For 16 crystals that contain zinc we have calculated the shear modulus and volume per atom with SevenNet-l3i5, and the runs were done in SevenNet. The results are tabulated below.

| crystal | shear modulus (GPa) | volume per atom (Å³) |
|---|---|---|
| ZnSe (zinc blende) | 20.83 | 23.6 |
| Mg2ZnSiO5 (Cmme) | 63.58 | 10.8 |
| Zn4TeSe2S (P-42m) | 20.30 | 24.2 |
| MgZnHg3Te5 (Cm) | 13.29 | 34.9 |
| MgZnCd4O6 (Cm) | 25.65 | 15.3 |
| ZnBeS2 (I-42d) | 38.76 | 17.1 |
| Zn3Mo (Cu3Au type) | 34.23 | 14.7 |
| MgZnGeO4 (Imma) | 75.57 | 10.6 |
| ZnCoRuSi (F-43m) | 31.89 | 12.3 |
| Na6ZnAlSn (Cm) | 4.39 | 28.4 |
| Zn2Cd3Te5 (R3m) | 14.29 | 33.6 |
| Mg5Zn3Cd2Te10 (Pm) | 13.74 | 33.4 |
| MgZn8SnO10 (P-4) | 26.24 | 13.0 |
| ZnCdHgS3 (Imm2) | 17.00 | 24.4 |
| Ca2ZnCdSe4 (P4/mmm) | 26.55 | 24.4 |
| Mg3ZnSe3S (P4/mmm) | 34.95 | 19.9 |

There is a general tendency in the table for a larger volume per atom to go with a lower shear modulus, although it does not hold for every pair. Compare Mg3ZnSe3S and MgZn8SnO10. Although Mg3ZnSe3S has the larger volume per atom (19.9 Å³, with 13.0 Å³ for MgZn8SnO10), its shear modulus is higher, at 34.95 GPa against 26.24 GPa. Another pair that goes against the trend is ZnBeS2 and ZnCoRuSi. The volume per atom of ZnBeS2 is larger (17.1 Å³ vs 12.3 Å³), but its shear modulus of 38.76 GPa is higher than the 31.89 GPa of ZnCoRuSi. Of the crystals listed, MgZnGeO4 has the highest shear modulus, at 75.57 GPa, whilst Na6ZnAlSn has the lowest, at 4.39 GPa.